Here we compare 9 crystals with the Heusler structure. For each one the table gives the formation energy and Debye temperature. The values come from LDA calculations in SIESTA.

| crystal | formation energy (eV/atom) | elastic Debye temperature (K) |
|---|---|---|
| LiCo2Si | -0.5267 | 702.47 |
| Al2CoCu | -0.4229 | 500.97 |
| AlRu2Mo | -0.2988 | 444.93 |
| LiGa2Co | -0.3556 | 421.54 |
| LiGa2Ni | -0.4218 | 400.01 |
| LiSc2Co | -0.2006 | 363.44 |
| LiIn2Rh | -0.4682 | 295.15 |
| CsNa2Sb | -0.5016 | 174.75 |
| CsNa2Bi | -0.4724 | 155.20 |

The formation energy of LiSc2Co is -0.2006 eV/atom. This is the highest value here. The lowest value belongs to LiCo2Si, at -0.5267 eV/atom. In this table the Debye temperature and the formation energy show no clear relation.